## Worked example with point defects in crystals that contain selenium and their distance to the site's neighbours and change in volume per atom

Each row of the table below is one of 8 point defects in crystals that contain selenium. The columns give the distance to the site's neighbours and change in volume per atom, which we calculated with PBEsol in VASP.

| crystal | crystal structure | defect | mean distance to neighbours (Å) | change in volume (%) |
|---|---|---|---|---|
| Zn8Se3S5 | P3m1 | 20% P | 2.3550 | 0.111 |
| Zn2SeS | P3m1 | 16.7% P | 2.3582 | −1.165 |
| Cu4SeO | P-43m | Bi-doped, cell of 24 atoms | 2.5549 | −0.161 |
| CdSe | wurtzite | As-doped, cell of 36 atoms | 2.5711 | −0.165 |
| Mg2SeS | R-3m | As-doped, cell of 32 atoms | 2.6715 | 1.166 |
| SnPbSeS | R3m | Cu-doped, cell of 28 atoms | 2.7354 | −1.923 |
| CdPb4SeS4 | Cm | 8.33% P | 2.8322 | −0.563 |
| Sn3Te2Se | P-3m1 | Sb-doped, cell of 24 atoms | 3.0269 | 0.540 |

The change in volume per atom was largest for As-doped Mg2SeS at 1.166 % and smallest for Cu-doped SnPbSeS at −1.923 %. In this set of crystals, the change in volume per atom told us little about the distance to the site's neighbours. We saw no clear pattern between them.